## Calculated minimum optical phonon frequency and shear modulus of crystals of three elements

This section records the minimum optical phonon frequency and shear modulus calculated for 11 crystals of three elements. All values came from PET-MAD-S 1.6 calculations carried out in UPET.

| crystal | structure | min. optical phonon at Γ (cm⁻¹) | shear modulus (GPa) |
|---|---|---|---|
| Sc7InN8 | Cmmm | 132 | 151.4 |
| Zr8CN7 | C2/m | 119 | 140.1 |
| V3WC4 | P-3m1 | 118 | 221.3 |
| VWN | Cm | 98 | 98.9 |
| CdCuGe | Ima2 | 70 | 20.8 |
| SrZnF4 | Cmc2_1 | 64 | 28.4 |
| In3As2P | Cmc2_1 | 50 | 27.7 |
| CuAg5Sn2 | Pmm2 | 47 | 22.0 |
| Al3Ga3Ag2 | P-4m2 | 30 | 12.3 |
| SrGeF6 | Fm-3m | -34 | 18.8 |
| Ti3PtS8 | R-3m | -56 | 29.6 |

The highest shear modulus in the table was that of V3WC4 (221.3 GPa), and the lowest was that of Al3Ga3Ag2 (12.3 GPa). Crystals with a higher minimum optical phonon frequency tended to have a higher shear modulus as well. This tendency did not hold for CdCuGe and Ti3PtS8. Although CdCuGe had the higher minimum optical phonon frequency (70 cm⁻¹ against -56 cm⁻¹), its shear modulus of 20.8 GPa was lower than the 29.6 GPa of Ti3PtS8. Splitting the table gave a mean shear modulus of 130.1 GPa for the 3 crystals that contain nitrogen and of 47.6 GPa for the others. Where the table gave a phonon frequency below zero, this was to be read as an imaginary frequency, and it showed that the structure was unstable in this form.